The table below gives the estimated Vickers hardness and longitudinal speed of sound of 13 crystals of space group Imm2, calculated with PET-OMat-S in UPET.

| crystal | estimated Vickers hardness (GPa) | longitudinal speed of sound (km/s) |
|---|---|---|
| Si9Sn | 8.0 | 7.246 |
| Al2GaIn2N5 | 13.0 | 6.966 |
| Si4GeSn | 6.8 | 5.983 |
| Al2GaAsP2 | 6.7 | 6.350 |
| AlGa2Sb2P | 4.9 | 4.604 |
| GaInBP3 | 7.4 | 6.043 |
| GaIn2As2P | 4.6 | 4.357 |
| In3AsP2 | 4.4 | 4.387 |
| Al2GaAsN2 | 11.0 | 7.039 |
| SiGe7Sn2 | 5.3 | 4.465 |
| B5Sb3As2 | 13.7 | 6.304 |
| In3SbAsP | 3.4 | 3.854 |
| Al7As2P3N2 | 7.8 | 7.309 |

The longitudinal speed of sound ranges from 3.854 km/s for In3SbAsP to 7.309 km/s for Al7As2P3N2. On the whole, the estimated Vickers hardness and the longitudinal speed of sound rise together: a higher estimated Vickers hardness mostly goes with a higher longitudinal speed of sound.

For B5Sb3As2 and Al7As2P3N2, the relation is reversed. The estimated Vickers hardness of B5Sb3As2 is higher (13.7 GPa against 7.8 GPa), but its longitudinal speed of sound is lower (6.304 km/s against 7.309 km/s). Al2GaIn2N5 and Si9Sn likewise depart from the pattern. The estimated Vickers hardness is higher for Al2GaIn2N5 (13.0 GPa) than for Si9Sn (8.0 GPa), whereas the longitudinal speed of sound is lower for Al2GaIn2N5 (6.966 km/s) than for Si9Sn (7.246 km/s). On average, the longitudinal speed of sound is 7.105 km/s for the 3 crystals that contain nitrogen, and 5.359 km/s for the rest.